This table records the work function and density of states near the Fermi level obtained for 8 films with (0001) faces. All values were calculated with RPBE in PySCF 2.15.1. The geometries had been relaxed with a different method, PBEsol, prior to these calculations.

```
crystal,crystal structure,film,work function (eV),DOS within 0.2 eV of the Fermi level (states/eV per atom)
Rh(0001),–,"9 Å, Rh at the surface",5.17,1.93
RhIr(0001),–,"9 Å, Ir at the surface",2.54,1.53
FeCo(0001),–,"8 Å, Fe at the surface",4.17,1.06
CoPd(0001),–,"8 Å, Pd at the surface",4.73,1.00
Co(0001),–,"8 Å, Co at the surface",4.34,0.70
CoCu(0001),–,"8 Å, Cu at the surface",4.70,0.50
Cu(0001),P6_3/mmc,14.5 Å,4.74,0.33
Ag(0001),hcp,18.8 Å,4.27,0.28
```

At 1.93 states/eV per atom, Rh(0001) showed the highest density of states near the Fermi level of the table. Ag(0001) showed the lowest density of states near the Fermi level, at 0.28 states/eV per atom. In these results, density of states near the Fermi level and work function did not appear to be related in any clear way.